The band gap, electron affinity and ionisation energy of 9 films that contain lead were obtained from HSE06 calculations run in VASP 6.6.1, and the results are tabulated here. The geometries used here came from an earlier relaxation with PBEsol.

<table>
<tr><th>crystal</th><th>crystal structure</th><th>film</th><th>band gap (eV)</th><th>electron affinity (eV)</th><th>ionisation energy (eV)</th></tr>
<tr><td>Ba2PbSe3(001)</td><td>–</td><td>9 Å, Ba at the surface</td><td>1.840</td><td>2.2</td><td>4.079</td></tr>
<tr><td>Hg2Pb3Te5(11-20)</td><td>–</td><td>11 Å, Hg at the surface</td><td>0.669</td><td>4.5</td><td>5.123</td></tr>
<tr><td>SnPb2TeSe2(100)</td><td>Imm2</td><td>8.7 Å</td><td>1.088</td><td>3.7</td><td>4.750</td></tr>
<tr><td>CdPb3S4(11-20)</td><td>R-3m</td><td>6.1 Å</td><td>0.884</td><td>4.2</td><td>5.089</td></tr>
<tr><td>CdPbS2(100)</td><td>Pmn2_1</td><td>3.9 Å</td><td>2.149</td><td>3.4</td><td>5.582</td></tr>
<tr><td>Sn2PbS3(11-20)</td><td>P-3m1</td><td>4.1 Å</td><td>2.061</td><td>3.1</td><td>5.205</td></tr>
<tr><td>Sn2PbSe2S(10-10)</td><td>P-3m1</td><td>7.3 Å</td><td>0.923</td><td>4.3</td><td>5.197</td></tr>
<tr><td>PbF2(001)</td><td>–</td><td>8 Å, Pb at the surface</td><td>5.688</td><td>1.7</td><td>7.356</td></tr>
<tr><td>PbSe(001)</td><td>–</td><td>9 Å, Pb at the surface</td><td>1.338</td><td>3.5</td><td>4.852</td></tr>
</table>

No crystal in the table had a band gap above that of PbF2(001), which was 5.688 eV, or below that of Hg2Pb3Te5(11-20), which was 0.669 eV. Crystals with a larger electron affinity mostly had a smaller band gap. The tendency did not hold for CdPbS2(100) and Ba2PbSe3(001). CdPbS2(100) had an electron affinity of 3.4 eV and a band gap of 2.149 eV, while Ba2PbSe3(001) had 2.2 eV and 1.840 eV, so the larger electron affinity came with the larger band gap.